Results for crystals that contain oxygen: band gaps

For 8 crystals that contain oxygen, the band gaps come from calculations with PBE+SOC in VASP 6.6.1. The table collects them. Before these calculations, the structures had been relaxed with PBEsol. The formula alone gives the mean atomic mass. No calculation was needed for it.

```
crystal          band gap (eV)  mean atomic mass (u)
SnO2 (rutile)            0.948                  50.2
RuO2 (rutile)            0.000                  44.4
Hf3NbO8 (Pm-3m)          0.000                  63.0
Ag2O (Pn-3m)             0.000                  77.2
ZnO (wurtzite)           0.774                  40.7
Hf2SnO6 (C2)             3.672                  63.5
ZrTeO4 (Cmmm)            1.173                  47.1
In2O (Pn-3m)             0.000                  81.9
```

No clear link between the mean atomic mass and the band gap appears in these results. The mean atomic mass of Hf3NbO8 is 63.0 u, close to the 63.5 u of Hf2SnO6. The band gap, however, is 0.000 eV for Hf3NbO8 and 3.672 eV for Hf2SnO6.